A table of density of states near the Fermi level and net spin moment per atom for films with (001) faces

Using VASP 6.6.1 at the r2SCAN level, the density of states near the Fermi level and net spin moment per atom were worked out for 6 films with (001) faces, as the table shows. Before these calculations, the crystal structures had been relaxed with PBE.

```
crystal,crystal structure,film,DOS within 0.2 eV of the Fermi level (states/eV per atom),net moment per atom (μB)
Fe(001),bcc,9.9 Å,0.678,2.789
Co5Ru(001),P2/m,18.6 Å,0.791,1.689
MnB(001),Pnma,4.1 Å,0.540,1.511
Co3Ir2(001),Immm,12.9 Å,1.125,1.425
Fe4B3(001),C2/c,7.5 Å,0.465,1.237
Ni2WMo(001),–,"11 Å, W at the surface",0.903,0.413
```

Across these crystals, the net spin moment per atom and the density of states near the Fermi level appeared to vary independently. Among these crystals, Co3Ir2(001) had the highest density of states near the Fermi level, at 1.125 states/eV per atom, and Fe4B3(001) the lowest, at 0.465 states/eV per atom.